Computed change in volume per atom, substitution energy and distance to the site's neighbours of lead-doped crystals

This table covers 11 lead-doped crystals. The change in volume per atom, substitution energy and distance to the site's neighbours shown for each were calculated with PBE, with the unnamed plane-wave code as the code.

```json
[
  {"crystal": "ScAlMgO4", "crystal structure": "R3m", "defect": "Pb-doped, cell of 28 atoms", "change in volume (%)": 6.498, "substitution energy (eV)": 7.355, "mean distance to neighbours (Å)": 2.2008},
  {"crystal": "GaCuSiO4", "crystal structure": "Cc", "defect": "Pb-doped, cell of 42 atoms", "change in volume (%)": 3.766, "substitution energy (eV)": -0.044, "mean distance to neighbours (Å)": 2.3922},
  {"crystal": "GaInN2", "crystal structure": "R3m", "defect": "Pb-doped, cell of 28 atoms", "change in volume (%)": 3.666, "substitution energy (eV)": 2.559, "mean distance to neighbours (Å)": 2.3033},
  {"crystal": "TiNb3N4", "crystal structure": "Imm2", "defect": "Pb-doped, cell of 32 atoms", "change in volume (%)": 3.394, "substitution energy (eV)": 7.264, "mean distance to neighbours (Å)": 2.4406},
  {"crystal": "Al5Mo", "crystal structure": "R-3c", "defect": "Pb-doped, cell of 36 atoms", "change in volume (%)": 2.328, "substitution energy (eV)": 2.512, "mean distance to neighbours (Å)": 2.9099},
  {"crystal": "GaN", "crystal structure": "zinc blende", "defect": "Pb-doped, cell of 54 atoms", "change in volume (%)": 2.326, "substitution energy (eV)": 4.257, "mean distance to neighbours (Å)": 2.2116},
  {"crystal": "Mg2AgPd", "crystal structure": "P4/mmm", "defect": "Pb-doped, cell of 32 atoms", "change in volume (%)": 2.181, "substitution energy (eV)": 0.530, "mean distance to neighbours (Å)": 3.1367},
  {"crystal": "Sc3In2N5", "crystal structure": "C2/m", "defect": "Pb-doped, cell of 30 atoms", "change in volume (%)": 2.022, "substitution energy (eV)": 2.360, "mean distance to neighbours (Å)": 2.4250},
  {"crystal": "Ga2InAs2P", "crystal structure": "P3m1", "defect": "Pb-doped, cell of 24 atoms", "change in volume (%)": 1.939, "substitution energy (eV)": 1.238, "mean distance to neighbours (Å)": 2.7095},
  {"crystal": "Ni2CuSn", "crystal structure": "Amm2", "defect": "Pb-doped, cell of 32 atoms", "change in volume (%)": 0.859, "substitution energy (eV)": 1.168, "mean distance to neighbours (Å)": 2.7303},
  {"crystal": "Tl", "crystal structure": "hcp", "defect": "Pb-doped, −1% biaxial strain in the (0001) plane, cell of 36 atoms", "change in volume (%)": -0.131, "substitution energy (eV)": -0.009, "mean distance to neighbours (Å)": 3.5312}
]
```

There is a tendency for a larger change in volume per atom to come with a smaller distance to the site's neighbours, with some exceptions. One exception is Pb-doped Al5Mo compared with Pb-doped Sc3In2N5: Pb-doped Al5Mo has the larger change in volume per atom of the two (2.328 % against 2.022 %), yet its distance to the site's neighbours is larger (2.9099 Å against 2.4250 Å). We see this again when comparing Pb-doped GaCuSiO4 with Pb-doped GaN. The change in volume per atom is 3.766 % for Pb-doped GaCuSiO4 and 2.326 % for Pb-doped GaN, and the distance to the site's neighbours is 2.3922 Å and 2.2116 Å respectively, so Pb-doped GaCuSiO4 combines the larger change in volume per atom with the larger distance to the site's neighbours of the two. The 4 crystals that contain nitrogen have a mean distance to the site's neighbours of 2.3451 Å, compared with 2.8015 Å for the others.